Crystals of four elements: calculated band gap and effective electron mass

This section collects the band gap and effective electron mass of 16 crystals of four elements. Every value was obtained from LDA calculations carried out in FLEUR. All structures entering these calculations had previously been relaxed with PBEsol.

```
crystal	band gap (eV)	electron mass (mₑ)
LaYAl2O6 (R32)	4.5	1.29
La2LuYO6 (Pm)	3.9	1.29
La2ScInO6 (P2_1/c)	4.1	0.86
Na2BiSbO6 (R3)	0.7	0.69
Li2TaSbO6 (R-3)	3.0	0.64
LiZnAlF6 (P312)	5.6	0.57
MgSc4ZnO8 (F-43m)	3.5	0.56
BaSrTi2O6 (P4/mmm)	1.8	0.55
Zr2CdHgS6 (R32)	0.7	0.38
Ba2ZrPbO6 (I4/m)	2.1	0.37
Ca2AlSbO6 (Fm-3m)	2.7	0.34
NaTi2BiO6 (Fm-3m)	1.5	0.29
Cd2PbSeS2 (P3m1)	1.0	0.24
SrCaSn2O6 (Fm-3m)	1.5	0.21
Li2Mg2PN (R3m)	0.6	0.19
AlInAsP (R3m)	0.6	0.07
```

In these crystals, a larger band gap generally goes along with a larger effective electron mass. The trend does not hold for every pair. For Ca2AlSbO6 the band gap is 2.7 eV, larger than the 0.7 eV of Na2BiSbO6, but the effective electron mass of Ca2AlSbO6 is 0.34 mₑ, which is smaller than the 0.69 mₑ found for Na2BiSbO6. For the 3 crystals that contain lanthanum, the effective electron mass averages 1.15 mₑ. The remaining entries average 0.39 mₑ.